# Table of minimum direct gap and ionisation energy: films that contain tellurium

We calculated the minimum direct gap and ionisation energy of 12 films that contain tellurium with HSE06 in VASP and give the results in the table. These values rest on structures relaxed earlier with PBEsol.

| crystal | crystal structure | film | minimum direct gap (eV) | ionisation energy (eV) |
|---|---|---|---|---|
| Mg2TeS(11-20) | – | 9 Å, S at the surface | 3.58 | 6.62 |
| Mg4TeSeS2(11-20) | P3m1 | 6.3 Å | 3.46 | 6.28 |
| CaMgTe2(11-20) | P3m1 | 9.5 Å | 3.35 | 6.01 |
| Zn2CdTe2Se(11-20) | P3m1 | 4.3 Å | 3.14 | 6.05 |
| ZnCdTeSe(11-20) | R3m | 4.3 Å | 2.97 | 6.07 |
| CdTe(110) | zinc blende | 9.3 Å | 2.27 | 5.75 |
| MgZnHgTe3(11-20) | P3m1 | 11.2 Å | 2.02 | 5.68 |
| AlCuTe2(11-20) | P3m1 | 8.5 Å | 1.85 | 5.71 |
| CaTe(110) | rock salt | 6.7 Å | 1.68 | 4.35 |
| InTlTe2(101) | I4/mcm | 10.8 Å | 1.51 | 4.96 |
| Sc2GeTe4(100) | I-4m2 | 8.7 Å | 1.15 | 4.90 |
| SnPb4TeSe4(11-20) | R3m | 6.5 Å | 0.91 | 4.65 |

- As a tendency, the crystals with the larger minimum direct gaps are also those with the higher ionisation energies, with some exceptions.
- This does not hold for CaMgTe2(11-20) against ZnCdTeSe(11-20). With 3.35 eV its minimum direct gap is larger than the 2.97 eV of ZnCdTeSe(11-20), but its ionisation energy is lower: 6.01 eV compared with 6.07 eV.
- The tendency also breaks for CaTe(110) and Sc2GeTe4(100). The minimum direct gap is larger for CaTe(110) (1.68 eV) than for Sc2GeTe4(100) (1.15 eV), yet the ionisation energy is lower for CaTe(110) (4.35 eV) than for Sc2GeTe4(100) (4.90 eV).
- No crystal here has a minimum direct gap above that of Mg2TeS(11-20), which is 3.58 eV, and none has one below that of SnPb4TeSe4(11-20), which is 0.91 eV.